Crystals that contain rhenium: mean nearest-neighbour distance and density

This table holds mean nearest-neighbour distance and density for 10 crystals that contain rhenium. The values come from r2SCAN+D3(BJ) calculations in VASP 6.6.1. No calculation enters the mean atomic mass, which follows from the formula.

| crystal | mean nearest-neighbour distance (Å) | mean atomic mass (u) | density (g/cm³) |
|---|---|---|---|
| Ti2ReWS8 (Pmm2) | 2.391 | 60 | 5.5 |
| ReW2S6 (Cm) | 2.393 | 83 | 7.7 |
| ReMoS4 (P-3m1) | 2.394 | 68 | 6.4 |
| ReWS4 (P-3m1) | 2.396 | 83 | 7.7 |
| ReW2MoS8 (P-6m2) | 2.400 | 76 | 7.0 |
| ReSeS (Pm) | 2.420 | 99 | 8.6 |
| ReW3Se4S4 (P3m1) | 2.444 | 98 | 8.5 |
| ReSeS (P-6m2) | 2.449 | 99 | 8.5 |
| Re2W2Se7S (P3m1) | 2.501 | 110 | 9.2 |
| TaReTe2S2 (P-6m2) | 2.584 | 114 | 9.0 |

TaReTe2S2 has the largest mean nearest-neighbour distance in the table (2.584 Å), and Ti2ReWS8 has the smallest (2.391 Å). Mean nearest-neighbour distance and mean atomic mass mostly rise together here. One exception: ReW2MoS8 has a larger mean nearest-neighbour distance than ReW2S6 (2.400 Å against 2.393 Å), while its mean atomic mass is lower (76 u against 83 u). Ti2ReWS8 and ReW2S6 have nearly the same mean nearest-neighbour distance (2.391 Å and 2.393 Å) but clearly different mean atomic mass: 60 u against 83 u.